**Table of elastic constant C11 and mean nearest-neighbour distance for crystals that contain arsenic**

The following table holds results for 16 crystals that contain arsenic, namely their elastic constant C11 and mean nearest-neighbour distance. These were computed with PET-OMat-S in UPET.

\begin{tabular}{lrr}
\hline
crystal & C11 (GPa) & mean nearest-neighbour distance (Å) \\
\hline
ZrHfAlAsTe2 (P-4m2) & 147 & 2.8677 \\
SrIrAs (P6\_3/mmc) & 154 & 2.7407 \\
CaIr2As2 (I4/mmm) & 177 & 2.6380 \\
AlIn2SbAs4 (P3m1) & 66 & 2.6331 \\
GaIn4As3P2 (R3m) & 95 & 2.5817 \\
Al2In2SbAs3 (R3m) & 87 & 2.5716 \\
MgMn6AlGa2As3 (P-6m2) & 244 & 2.5568 \\
Al5GaSb3As3 (P3m1) & 101 & 2.5495 \\
Al2GaIn2As5 (R3m) & 103 & 2.5177 \\
Al3CuAs2Se2 (P-4m2) & 120 & 2.4520 \\
VCo2MoAs4 (P-6m2) & 176 & 2.4172 \\
V4MoAs4C (P3m1) & 241 & 2.4120 \\
CuGeAsSe (R3m) & 99 & 2.4013 \\
In3AsPN (P3m1) & 97 & 2.4007 \\
Al2InAs2N (I-4m2) & 140 & 2.2762 \\
AlIn6As2N5 (R3m) & 119 & 2.2315 \\
\hline
\end{tabular}

Knowing the elastic constant C11 of a crystal in this set says little about its mean nearest-neighbour distance. The two ends of the mean nearest-neighbour distance column are ZrHfAlAsTe2, whose value of 2.8677 Å is the largest, and AlIn6As2N5, whose value of 2.2315 Å is the smallest. These results do not tell whether every crystal listed can actually be made. Some are known only from calculations.